The table gives volume per atom and Poisson's ratio of 11 crystals that contain selenium. These are calculated values, obtained with PET-MAD-S 1.6+D3(BJ) in UPET.

| crystal | structure | volume per atom (Å³) | Poisson's ratio |
|---|---|---|---|
| BiSb3Te4Se2 | Pm | 31.41 | 0.2528 |
| Mg3Te2Se | I-4m2 | 30.54 | 0.3361 |
| Sb4Te3Se2S | Cm | 29.55 | 0.2431 |
| Hg4Se3S | Cm | 26.74 | 0.2993 |
| Cd2SeS | P-4m2 | 26.61 | 0.3835 |
| Sb4Se3S3 | C2/m | 25.69 | 0.2658 |
| Mo4Te3Se5 | P3m1 | 22.43 | 0.2101 |
| HfPtSe2S2 | Cm | 21.99 | 0.2817 |
| Be3HgSe2S2 | Pmm2 | 18.01 | 0.2847 |
| Zn3Be2SeS4 | R3m | 17.80 | 0.2815 |
| BeCu2SiSeS3 | Cm | 16.97 | 0.2991 |

The Poisson's ratio of Cd2SeS is the highest in the set (0.3835). The Poisson's ratio of Mo4Te3Se5 is the lowest (0.2101). No clear link between the Poisson's ratio and the volume per atom appears in these results. For crystals that contain antimony (3 of them), the average Poisson's ratio is 0.2539. For the others it is 0.2970. Hg4Se3S (0.2993) and BeCu2SiSeS3 (0.2991) are close in Poisson's ratio. Their volume per atom values, 26.74 Å³ and 16.97 Å³, are well apart.